This table gives calculated electron affinity, mean nearest-neighbour distance and surface energy for 20 films that contain antimony. The calculations used PBE and were run in VASP.

\begin{tabular}{lrrrrr}
\hline
crystal & crystal structure & film & electron affinity (eV) & mean nearest-neighbour distance (Å) & surface energy (J/m²) \\
\hline
Al6SbAs4P(010) & Cm & 6.1 Å & 5.0 & 2.45 & 0.75 \\
LiZnSb(10-10) & P6\_3mc & 15.5 Å & 3.9 & 2.67 & 0.71 \\
AlSb(110) & zinc blende & 6.5 Å & 4.8 & 2.69 & 0.57 \\
AlGaSbAs(11-20) & R3m & 6.3 Å & 4.8 & 2.53 & 0.55 \\
Al3Ga2InSb6(100) & C2 & 6.7 Å & 4.6 & 2.70 & 0.52 \\
Al2Ga3Sb5(11-20) & R3m & 8.8 Å & 4.0 & 2.68 & 0.48 \\
GaIn2SbAs2(010) & Imm2 & 19.6 Å & 4.3 & 2.59 & 0.47 \\
CdSnSbP(11-20) & R3m & 6.6 Å & 4.9 & 2.59 & 0.46 \\
GaSb(110) & zinc blende & 13.2 Å & 4.1 & 2.68 & 0.46 \\
Ga4InSb5(11-20) & R3m & 6.7 Å & 4.4 & 2.71 & 0.43 \\
Al3GaSb2P2(11-20) & R3m & 4.2 Å & 3.7 & 2.44 & 0.42 \\
Al3Ga2Sb5(010) & Cm & 4.4 Å & 3.8 & 2.64 & 0.42 \\
AlIn2Sb3(100) & I-4m2 & 9.2 Å & 3.9 & 2.78 & 0.40 \\
SrZn2Sb2(11-20) & P-3m1 & 9.1 Å & 3.1 & 2.81 & 0.40 \\
Ga4SbAs2P(010) & Cm & 4.1 Å & 3.7 & 2.41 & 0.40 \\
In3SbAsP(010) & Imm2 & 4.4 Å & 3.8 & 2.61 & 0.34 \\
KSb(010) & P2\_1/c & 10.6 Å & 3.1 & 3.20 & 0.32 \\
In2SbP(11-20) & R3m & 4.4 Å & 3.6 & 2.60 & 0.30 \\
InSb(10-10) & wurtzite & 16.1 Å & 4.2 & 2.85 & 0.30 \\
In2SbAs(11-20) & P3m1 & 4.5 Å & 3.5 & 2.68 & 0.27 \\
\hline
\end{tabular}

On the whole, the surface energy and the electron affinity rise together, though not in every case. Compare Al3GaSb2P2(11-20) and InSb(10-10). The surface energy is 0.42 J/m² for Al3GaSb2P2(11-20) and 0.30 J/m² for InSb(10-10), so Al3GaSb2P2(11-20) has the higher surface energy. Still, its electron affinity of 3.7 eV is smaller than the 4.2 eV of InSb(10-10). Crystals that contain indium (8 of them) average 0.38 J/m² in surface energy, against 0.49 J/m² for the remainder.